Table 1 lists the band gaps of 13 crystals that contain tin, calculated at the r2SCAN level with GPAW. For the geometries, we relied on an earlier relaxation with PBE. Only the mean atomic mass is derived from the formula, not from the calculations.

| crystal | structure | mean atomic mass (u) | band gap (eV) |
|---|---|---|---|
| ZnPtSn2 | P-3m1 | 124 | 0.00 |
| GeSn2Te3 | P-3m1 | 115 | 0.23 |
| Cu7Ag2Sn2Bi | P3m1 | 92 | 0.00 |
| Ge5Sn3 | P3m1 | 90 | 0.00 |
| CdSnSeS | Pmm2 | 86 | 0.00 |
| SiGe4Sn3 | Amm2 | 84 | 0.00 |
| TiSnPb2O6 | P4/mmm | 68 | 2.18 |
| Si4Ge5Sn | Cm | 59 | 0.54 |
| Sr2HfSnO6 | C2/m | 57 | 4.59 |
| SnTeO4 | Cmmm | 52 | 0.75 |
| SnSiO4 | P2 | 35 | 3.28 |
| Si3SnO8 | C2/m | 28 | 3.92 |
| Si2SnCO8 | P3 | 26 | 3.22 |

For the 6 entries that contain oxygen, the mean band gap is 2.99 eV, against 0.11 eV for the others. Crystals with a larger band gap tend to have a lower mean atomic mass.

One departure from this trend involves GeSn2Te3 and CdSnSeS: although the band gap of GeSn2Te3 is larger (0.23 eV versus 0.00 eV), its mean atomic mass, 115 u, is higher than that of CdSnSeS, 86 u. A further exception is Sr2HfSnO6 compared with Si2SnCO8: its band gap is larger (4.59 eV against 3.22 eV), yet its mean atomic mass is higher (57 u against 26 u).